The table holds 11 crystals that contain boron with their refractive index at 193 nm, median optical transition energy, onset of strong absorption and mean nearest-neighbour distance, all calculated with HSE06 using VASP. Not all of these crystals are known to be makeable. Calculations like these cannot settle that, and some exist only on paper.

```
crystal	structure	refractive index at 193 nm	median optical transition energy (eV)	onset of absorption above 10 per μm (eV)	mean nearest-neighbour distance (Å)
ScB3N4	P-43m	3.27	10.42	4.94	1.6889
Mg3BN3	P4/mmm	2.27	9.09	4.63	1.7474
ScB3N4	Amm2	2.47	8.65	4.03	1.5825
CuBS2	I-42d	2.57	7.41	4.20	2.0253
BP	zinc blende	4.73	7.22	4.44	1.9566
B2AsP	P-4m2	4.84	6.99	4.27	1.9942
CuBSeS	P-4	2.38	6.80	3.92	2.0791
CuBSeS	I2_12_12_1	2.41	6.77	3.90	2.0680
Al3B3SbP2N3	P31m	2.51	6.74	3.34	1.7938
BAs	zinc blende	4.86	6.73	4.20	2.0656
CuBSe2	I-42d	2.10	6.31	3.65	2.1597
```

The mean nearest-neighbour distance runs from 1.5825 Å for ScB3N4 (Amm2) up to 2.1597 Å for CuBSe2. I see a tendency for the mean nearest-neighbour distance to be smaller where the median optical transition energy is higher.

Compare CuBS2 and Al3B3SbP2N3. The median optical transition energy of CuBS2 is higher (7.41 eV against 6.74 eV), and still its mean nearest-neighbour distance is larger (2.0253 Å against 1.7938 Å). There is one more case of this kind. Although the median optical transition energy of CuBSeS (P-4) (6.80 eV) is higher than that of BAs (6.73 eV), the mean nearest-neighbour distance of CuBSeS (P-4) is larger, 2.0791 Å compared with 2.0656 Å for BAs.